For 10 crystals of the Cu3Au type, the lattice parameter a and elastic constant C11 were calculated with SevenNet-0 using SevenNet, and the results are collected in the following table.

| crystal | a (Å) | C11 (GPa) |
|---|---|---|
| MnCo3 | 3.4779 | 163 |
| FeCo3 | 3.5514 | 223 |
| GaFe3 | 3.6580 | 223 |
| TiZn3 | 3.9275 | 139 |
| Ag3W | 4.1297 | 148 |
| ThPt3 | 4.2412 | 227 |
| YAl3 | 4.2636 | 104 |
| TaHg3 | 4.3647 | 124 |
| Mg3In | 4.5038 | 51 |
| InCd3 | 4.6063 | 35 |

A tendency can be seen for the lattice parameter a to be smaller in crystals whose elastic constant C11 is higher. An exception to the tendency is found in ThPt3 and MnCo3, where the elastic constant C11 is higher for ThPt3 (227 GPa versus 163 GPa) while the lattice parameter a of ThPt3 is larger (4.2412 Å versus 3.4779 Å).